Calculated substitution energy and distance to the site's neighbours for point defects in crystals that contain carbon

I ran PBEsol calculations in Quantum ESPRESSO for 6 point defects in crystals that contain carbon and collected their substitution energy and distance to the site's neighbours in the table below.

| crystal | crystal structure | defect | substitution energy (eV) | mean distance to neighbours (Å) |
|---|---|---|---|---|
| Zr2HfCN2 | P-3m1 | B-doped, cell of 24 atoms | 1.0 | 2.311 |
| TaNbCN | P3m1 | B-doped, cell of 36 atoms | 0.7 | 2.250 |
| Nb2WCN2 | P3m1 | O-doped, cell of 24 atoms | -1.2 | 2.236 |
| Ta2NbC3 | I4/mmm | B-doped, cell of 30 atoms | 0.1 | 2.234 |
| TiTaNb2C2 | P3m1 | V-doped, cell of 24 atoms | 0.4 | 2.050 |
| SiC | P6_3mc | Ga-doped, cell of 32 atoms | 2.6 | 1.990 |

Ga-doped SiC has the highest substitution energy in the table, 2.6 eV, and O-doped Nb2WCN2 has the lowest substitution energy, -1.2 eV. There is no clear tendency linking distance to the site's neighbours and substitution energy among these entries.

For these energies the defects are neutral, and atoms are added or removed by exchange with the pure elements.